In this experiment 18 crystals of 5 elements were calculated with PBEsol in the unnamed code, and their formation energy, band gap and mean nearest-neighbour distance are set out below. Mean atomic masses were obtained from the formulae rather than computed.

```
crystal         structure  formation energy (eV/atom)  mean atomic mass (u)  band gap (eV)  mean nearest-neighbour distance (Å)
Cs2GePbI4Br2       I4/mmm                     −1.1737                121.31           0.72                                3.109
Ag6Au2Pb6BiSb        Amm2                      0.0853                163.44           0.00                                2.923
BaSrIClF2              Pm                     −3.1414                 70.88           4.28                                2.753
Al3GaIn5Sb3As6       P31m                     −0.1742                 85.53           0.00                                2.573
Ge2SnPbAs2P2           Cm                      0.0357                 85.37           0.00                                2.556
Al4NiPtIrRu          Pmmm                     −0.8350                 81.87           0.00                                2.534
Ta2V2Si4As3P         I4mm                     −0.5625                 69.32           0.00                                2.528
Al2In2SbAsP2         Pmm2                     −0.2521                 67.78           0.67                                2.486
KNaBi8I2O12          Immm                     −1.0977                 90.82           1.97                                2.349
Y4Cu4Se3SO4          I4mm                     −2.0419                 58.92           1.38                                2.310
Sr2ZnCu2S2O2       I4/mmm                     −1.5214                 51.54           0.71                                2.292
YSc8Ga2InN12         C2/m                     −1.4749                 36.29           0.35                                2.203
Sr3ZrRuSnO9          P3m1                     −2.4844                 47.86           0.00                                2.151
Sr4Zr2HfTiO12        P4/m                     −3.3420                 47.56           2.81                                2.131
Al2B4Sb2AsP3           Cm                      0.0172                 42.38           0.31                                2.117
BaSrNbAlO6         I4/mmm                     −3.0207                 44.08           0.48                                2.104
Sr3TaIn3Si2O14       P321                     −2.5777                 46.45           2.94                                1.906
ScInSiGeO7             P1                     −2.4553                 33.86           3.33                                1.757
```

Sorting the table by band gap shows the formation energy decreasing for the most part. The tendency fails for Al2In2SbAsP2 relative to Sr3ZrRuSnO9: the band gap is larger for Al2In2SbAsP2 (0.67 eV, as against 0.00 eV), whereas the formation energy is higher (−0.2521 eV/atom, as against −2.4844 eV/atom). Dividing the table by whether the crystals contain iodine gives a mean band gap of 2.32 eV for the 3 that do and 0.87 eV for those that do not.